The table lists the shear modulus and longitudinal speed of sound of 18 crystals that contain titanium, calculated with PET-OMat-S in UPET.

```
crystal             shear modulus (GPa)  longitudinal speed of sound (km/s)
HfTi2MoO8 (P2)                     46.8                                6.63
MgTiTlAg (F-43m)                   23.8                                3.56
TiRu2Mo (P4/mmm)                  105.9                                6.22
Ti3TlN (Pm-3m)                     36.9                                4.82
TiIr2WO8 (Immm)                    93.0                                6.29
TiGa2Ag (P4/mmm)                   49.1                                4.74
ErTiC4 (Pmmm)                     110.5                                6.54
HfTi7Si8 (Cm)                      91.9                                7.30
Ti3Ni4Si (Pm)                      54.2                                6.01
Ti2Al6CuPt3 (Cmmm)                 51.9                                5.03
TiAlCu6 (Pmm2)                     47.1                                5.18
Ti2V2PdSi3 (Pmmm)                  61.6                                6.41
Ti3Mo2N5 (R-3m)                   112.0                                8.03
Ti2AlMoC2 (P6_3mc)                126.5                                8.03
HfTi5Ga4 (P4/m)                    64.8                                5.45
TiMoSi2 (Pmn2_1)                   92.8                                7.18
Ti4Ir7Ge6 (Im-3m)                  85.5                                4.98
Ti2W5 (C2/m)                       76.4                                4.67
```

The longitudinal speed of sound is almost equal for HfTi2MoO8 (6.63 km/s) and ErTiC4 (6.54 km/s), whereas the shear modulus is 46.8 GPa and 110.5 GPa, respectively. A higher longitudinal speed of sound generally goes with a higher shear modulus, although not in every case. HfTi2MoO8 and Ti4Ir7Ge6 run against this tendency. HfTi2MoO8 has the higher longitudinal speed of sound of the two (6.63 km/s against 4.98 km/s), yet its shear modulus is lower (46.8 GPa against 85.5 GPa). Separating the 5 crystals that contain molybdenum from the rest gives mean longitudinal speed of sound values of 7.22 km/s and 5.46 km/s, respectively.